### Table of density and lattice parameter a for crystals with the zinc-blende structure

For 8 crystals with the zinc-blende structure, the density and lattice parameter a were computed with PBE, using VASP 6.6.1. The results are given in the table. No calculation was needed for the mean atomic mass, since it follows from the formula.

```
crystal  mean atomic mass (u)  density (g/cm³)  a (Å)
GeN                     43.32              5.2  4.808
NbMn                    73.92              6.1  5.437
PdGe                    89.53              6.6  5.646
PtGe                   133.86             10.1  5.612
NiGe                    65.66              5.7  5.334
ReSb                   153.99              9.4  6.025
OsO                    103.11             13.7  4.641
MoBi                   152.47              8.0  6.317
```

- Crystals with a larger lattice parameter a mostly have a higher mean atomic mass as well, though this is a tendency and not a strict rule.
- Compare NbMn with OsO. Although NbMn has the larger lattice parameter a (5.437 Å versus 4.641 Å), its mean atomic mass of 73.92 u is lower than the 103.11 u of OsO.
- With lattice parameters a of 5.646 Å and 5.612 Å, PdGe and PtGe are hardly different in this respect. Their mean atomic masses, 89.53 u and 133.86 u, are clearly apart.

With PBE, calculated volumes are usually a little larger than measured, and the densities correspondingly a little too low.